Table of maximum atomic spin moment, density and mean nearest-neighbour distance for crystals that contain iron

Below are the maximum atomic spin moment, density and mean nearest-neighbour distance of 13 crystals that contain iron, all calculated with PBE in SIESTA 5.4.2.

```json
[
  {"crystal": "FeIr (R-3m)", "max. spin moment of an atom (μB)": 2.739, "density (g/cm³)": 15.349, "mean nearest-neighbour distance (Å)": 2.64},
  {"crystal": "Fe3Co2Pt (P-3m1)", "max. spin moment of an atom (μB)": 2.895, "density (g/cm³)": 10.556, "mean nearest-neighbour distance (Å)": 2.48},
  {"crystal": "LaGa2FePt (I-4m2)", "max. spin moment of an atom (μB)": 2.756, "density (g/cm³)": 9.041, "mean nearest-neighbour distance (Å)": 2.68},
  {"crystal": "BaFe2PbO6 (P4/mmm)", "max. spin moment of an atom (μB)": 3.043, "density (g/cm³)": 7.525, "mean nearest-neighbour distance (Å)": 2.12},
  {"crystal": "LiFePO4 (R-3)", "max. spin moment of an atom (μB)": 3.470, "density (g/cm³)": 3.181, "mean nearest-neighbour distance (Å)": 1.68},
  {"crystal": "Fe3NiPt (P4mm)", "max. spin moment of an atom (μB)": 3.032, "density (g/cm³)": 11.054, "mean nearest-neighbour distance (Å)": 2.55},
  {"crystal": "TaFePb2O6 (P4/mmm)", "max. spin moment of an atom (μB)": 3.652, "density (g/cm³)": 9.412, "mean nearest-neighbour distance (Å)": 2.14},
  {"crystal": "FeCoNi5Pd (P4/mmm)", "max. spin moment of an atom (μB)": 3.108, "density (g/cm³)": 9.164, "mean nearest-neighbour distance (Å)": 2.50},
  {"crystal": "VFeO4 (Cmmm)", "max. spin moment of an atom (μB)": 1.575, "density (g/cm³)": 4.986, "mean nearest-neighbour distance (Å)": 1.89},
  {"crystal": "Fe3Co2Pd (P-3m1)", "max. spin moment of an atom (μB)": 2.892, "density (g/cm³)": 8.664, "mean nearest-neighbour distance (Å)": 2.46},
  {"crystal": "Cs2MnFeS4 (Imm2)", "max. spin moment of an atom (μB)": 2.589, "density (g/cm³)": 3.552, "mean nearest-neighbour distance (Å)": 2.51},
  {"crystal": "Fe2Co (Fmmm)", "max. spin moment of an atom (μB)": 2.553, "density (g/cm³)": 8.098, "mean nearest-neighbour distance (Å)": 2.46},
  {"crystal": "FePd2Pt (Pmmm)", "max. spin moment of an atom (μB)": 3.282, "density (g/cm³)": 13.007, "mean nearest-neighbour distance (Å)": 2.71}
]
```

The density and the maximum atomic spin moment don't seem to be related in any clear way here. Of all the crystals here, TaFePb2O6 has the largest maximum atomic spin moment (3.652 μB) and VFeO4 the smallest (1.575 μB).